## Sheets that contain tellurium, layer spacing and mean nearest-neighbour distance

The table below holds the layer spacing and mean nearest-neighbour distance for 7 sheets that contain tellurium. All values are computed with LDA in Quantum ESPRESSO 7.5.

```
crystal	form	layer spacing (Å)	mean nearest-neighbour distance (Å)
Sc2Te3	2 layers	9.830	2.82
Sb2Te2Se	2 layers	9.608	2.93
In2Te3	3 layers	9.226	2.90
Al2TeSe	3 layers	8.224	2.53
MoTe2	3 layers	6.874	2.70
WTeS	turned 180°, S over W	6.487	2.50
B2TeC	2 layers	6.263	1.78
```

Of all the crystals here, Sb2Te2Se has the largest mean nearest-neighbour distance (2.93 Å) and B2TeC the smallest mean nearest-neighbour distance (1.78 Å). As a rule, the mean nearest-neighbour distance is larger where the layer spacing is larger, though not in every case. This does not hold for Sc2Te3 and Sb2Te2Se: Sc2Te3 has the larger layer spacing of the two, 9.830 Å against 9.608 Å, and still the smaller mean nearest-neighbour distance, 2.82 Å against 2.93 Å.